Crystals with the hcp structure compared by lattice parameter a and shear modulus

Below are 7 crystals with the hcp structure with their lattice parameter a and shear modulus, all calculated with PBE using Quantum ESPRESSO.

\begin{tabular}{lrr}
\hline
crystal & a (Å) & shear modulus (GPa) \\
\hline
Be & 2.26 & 157.17 \\
Mg & 3.21 & 19.02 \\
Ti & 2.94 & 45.59 \\
Au & 2.92 & 23.45 \\
Pd & 2.77 & 35.55 \\
Tc & 2.75 & 141.62 \\
Co & 2.49 & 103.46 \\
\hline
\end{tabular}

As a tendency, the shear modulus is lower where the lattice parameter a is larger. Ti breaks this tendency: its lattice parameter a is larger than that of Au (2.94 Å against 2.92 Å), yet its shear modulus is higher (45.59 GPa against 23.45 GPa). The shear modulus ranges from 19.02 GPa for Mg to 157.17 GPa for Be.